### Calculated maximum gap near the Fermi level and defect formation energy of point defects in crystals that contain tin

We report the maximum gap near the Fermi level and defect formation energy of 14 point defects in crystals that contain tin. Every value results from a calculation with PBE+D3(BJ) in VASP.

```
crystal     crystal structure                                                                        defect  max. gap near the Fermi level (eV)  defect formation energy (eV)
TiSn2Se3S3               P3m1                              Se-on-S antisite (site 2 of 3), cell of 36 atoms                               0.209                         0.279
PtSnSe2S2                  Pm                                           Sn-on-Pt antisite, cell of 24 atoms                               0.277                         0.026
SnSe2               CdI2 type                                              F interstitial, cell of 28 atoms                               0.280                        −1.517
PtSn2S6                 P-3m1                                                  Pt vacancy, cell of 35 atoms                               0.306                         3.769
TiSnS4                  P-3m1                                            S-on-Sn antisite, cell of 24 atoms                               0.323                         2.466
SnS2                CdI2 type        Sn vacancy, −1.2% biaxial strain in the (0001) plane, cell of 26 atoms                               0.340                         2.894
ZrSn4S10                P-3m1                                             Sn interstitial, cell of 46 atoms                               0.376                         0.627
HfSnSe2S2                  Pm                                           Se-on-Sn antisite, cell of 24 atoms                               0.382                         1.343
Sn4SeS7                    Pm                                     S vacancy (site 4 of 7), cell of 23 atoms                               0.428                         1.747
Sn2SeS3                  P3m1                                     S vacancy (site 1 of 3), cell of 23 atoms                               0.433                         1.817
ZrSnSeS3                 P3m1                                     S vacancy (site 3 of 3), cell of 23 atoms                               0.451                         1.830
SnSeS                  P6_3mc  S-on-Se antisite, +1.6% biaxial strain in the (0001) plane, cell of 24 atoms                               0.472                        −0.230
ZrSn2Se2S4               P3m1                             S-on-Se antisite (next to 3 Sn), cell of 36 atoms                               0.505                        −0.325
SnPb2I4Br2               P3m1                             I-on-Br antisite (next to 3 Sn), cell of 36 atoms                               2.016                         0.276
```

The maximum gap near the Fermi level ranges from 0.209 eV for the Se-on-S antisite in TiSn2Se3S3 to 2.016 eV for the I-on-Br antisite in SnPb2I4Br2. No systematic connection between defect formation energy and maximum gap near the Fermi level appears in these data. The Se-on-S antisite in TiSn2Se3S3 and the I-on-Br antisite in SnPb2I4Br2 have nearly the same defect formation energy (0.279 eV and 0.276 eV) but clearly different maximum gap near the Fermi level (0.209 eV and 2.016 eV).

The defects here are neutral. Their energies assume that atoms are exchanged with the pure elements.